I ran PBE calculations in CP2K 2026.2 for 14 point defects in crystals that contain oxygen, and the table collects the resulting maximum atomic spin moment and maximum gap near the Fermi level.

```
crystal   crystal structure                                                               defect  max. spin moment of an atom (μB)  max. gap near the Fermi level (eV)
Na3CoO3               I-43m                                           Sn-doped, cell of 28 atoms                             2.676                               0.582
SrMn2O4              I4_1/a                                         Sr vacancy, cell of 27 atoms                             3.716                               0.607
BaTiO3                 Amm2  Fe-doped, +0.5% biaxial strain in the (001) plane, cell of 30 atoms                             3.187                               0.773
In2Si2O7               C2/m                                         Si vacancy, cell of 32 atoms                             1.087                               1.138
K2TaNbO6              Fm-3m                                     O interstitial, cell of 31 atoms                             1.442                               1.150
GeO2                 P3_221                                                              16.7% N                             0.966                               1.157
VBi2AsO8                I-4                                     H interstitial, cell of 25 atoms                             1.049                               1.614
MgZnO2                P-4m2                                         Zn vacancy, cell of 31 atoms                             0.372                               1.861
LaTaO4               P2_1/c                                           Mo-doped, cell of 24 atoms                             0.870                               2.162
LiTaO3                  R3c                                  Ta-on-Li antisite, cell of 40 atoms                             1.084                               2.657
ZnWO4                  P2/c                                           Ta-doped, cell of 24 atoms                             0.138                               2.918
SrZrO3                 Pnma                                                               25% Na                             0.157                               3.684
AlBO3                  R-3c                                           Pb-doped, cell of 40 atoms                             0.573                               3.942
SiO2                 P3_121                                                              16.7% B                             0.244                               5.294
```

The maximum atomic spin moment and the maximum gap near the Fermi level broadly run in opposite directions here. A larger maximum atomic spin moment usually means a smaller maximum gap near the Fermi level, though not in every case. An example that does not fit is the Ta-on-Li antisite in LiTaO3 against GeO2 with 16.7% N: 1.084 μB against 0.966 μB in maximum atomic spin moment, but 2.657 eV against 1.157 eV in maximum gap near the Fermi level, so the maximum gap near the Fermi level of the Ta-on-Li antisite in LiTaO3 is larger. Pb-doped AlBO3 and Ta-doped ZnWO4 are another exception: Pb-doped AlBO3 has the larger maximum atomic spin moment of the two (0.573 μB against 0.138 μB), yet its maximum gap near the Fermi level is larger, at 3.942 eV compared with 2.918 eV for Ta-doped ZnWO4. Of all the entries, SiO2 with 16.7% B comes out with the largest maximum gap near the Fermi level (5.294 eV) and Sn-doped Na3CoO3 with the smallest (0.582 eV).